The table below lists the ionisation energy, band gap and electron affinity of 7 films that contain potassium, all calculated with PBE+D3(BJ) in GPAW. Each structure had first been relaxed with PBEsol, a separate method from that used for the calculations themselves.

\begin{tabular}{lrrrrr}
\hline
crystal & crystal structure & film & ionisation energy (eV) & band gap (eV) & electron affinity (eV) \\
\hline
K2Na4S3(111) & – & 11 Å, K at the surface & 2.33 & 1.408 & 0.92 \\
K2SiF6(110) & Fm-3m & 11.5 Å & 8.30 & 6.891 & 1.41 \\
K2BrCl(11-20) & R-3m & 9.0 Å & 5.67 & 4.096 & 1.57 \\
KMgSb(10-10) & P6\_3mc & 8.3 Å & 2.63 & 0.766 & 1.87 \\
RbKCl2(11-20) & R-3m & 4.5 Å & 5.96 & 4.553 & 1.41 \\
CsKS(110) & half-Heusler & 8.2 Å & 3.24 & 1.625 & 1.62 \\
KF(110) & rock salt & 5.6 Å & 5.45 & 4.380 & 1.07 \\
\hline
\end{tabular}

- On the whole, crystals with a larger band gap also have a higher ionisation energy, though the rule is not strict.
- The trend is not without exceptions. The band gap of K2Na4S3(111) is larger than that of KMgSb(10-10), 1.408 eV compared with 0.766 eV, but the ionisation energy of K2Na4S3(111) is lower: 2.33 eV against 2.63 eV.
- No crystal in the table has a band gap above that of K2SiF6(110), which comes to 6.891 eV, and none falls below that of KMgSb(10-10), at 0.766 eV.